For 11 crystals that contain oxygen, the mean nearest-neighbour distance, formation energy and density were computed at the SevenNet-l3i5 level with SevenNet 0.13.0. The table gives the results.

```
crystal              mean nearest-neighbour distance (Å)  formation energy (eV/atom)  density (g/cm³)
Ba3Zr2HfO9 (P-3m1)                                  2.29                       -3.28              6.7
Ba2TiNbO6 (P4/mmm)                                  2.20                       -2.93              6.2
BaLiLaTeO6 (F-43m)                                  2.14                       -2.26              6.4
La2HgSnO6 (R-3)                                     2.19                       -2.21              7.3
BaSr2Ru3O9 (Cmmm)                                   2.16                       -1.72              6.5
Ba2LaAg3O6 (P4/mmm)                                 2.27                       -1.60              6.3
NaBiO3 (R-3)                                        2.19                       -1.17              6.1
NaDyPd6O8 (Pm-3)                                    2.12                       -1.09              8.0
AlAuHgO4 (R3m)                                      2.04                       -0.96              8.9
Ag3AsO4 (P-43n)                                     1.99                       -0.62              6.3
SeO3 (R-3c)                                         1.85                       -0.14              5.4
```

The mean nearest-neighbour distance and the formation energy tend to move in opposite directions. Where the mean nearest-neighbour distance is larger, the formation energy is mostly lower. Compare Ba2LaAg3O6 and BaLiLaTeO6: the mean nearest-neighbour distance is 2.27 Å for Ba2LaAg3O6 and 2.14 Å for BaLiLaTeO6, while the formation energy is -1.60 eV/atom and -2.26 eV/atom. Against the tendency, the formation energy of Ba2LaAg3O6 is higher. Ba2TiNbO6 and NaBiO3 have nearly the same mean nearest-neighbour distance, 2.20 Å and 2.19 Å, but clearly different formation energies, -2.93 eV/atom and -1.17 eV/atom.

Some of these crystals exist only on paper, and calculations like these cannot show which of them can be made.